Calculations with TPSS in VASP 6.6.1 give the densities of states near the Fermi level shown here. The set holds 8 crystals that contain hafnium. Each crystal structure was first relaxed with r2SCAN, then used in these calculations. One column is different. The mean atomic mass comes from the formula, not from the calculations.

| crystal | mean atomic mass (u) | DOS within 0.2 eV of the Fermi level (states/eV per atom) |
|---|---|---|
| ZrHf3N4 (C2/m) | 85 | 0.3 |
| Hf2NbVC4 (Pmmm) | 69 | 0.4 |
| HfTaSiC (R3m) | 100 | 0.6 |
| HfTi2TaSi4 (Pmm2) | 71 | 0.5 |
| HfMo2N3 (P-3m1) | 69 | 0.5 |
| Zr2Hf2C3N (R-3m) | 74 | 0.1 |
| HfNbAlC (P-3m1) | 78 | 0.3 |
| Hf3VN4 (Imm2) | 80 | 0.4 |

Density of states near the Fermi level spans from 0.1 states/eV per atom for Zr2Hf2C3N to 0.6 states/eV per atom for HfTaSiC. So HfTaSiC has the highest density of states near the Fermi level and Zr2Hf2C3N the lowest density of states near the Fermi level. In this table, density of states near the Fermi level and mean atomic mass show no clear relation. Keep in mind one limit. These calculations cannot tell whether every crystal here can be made. Some of them exist only on paper.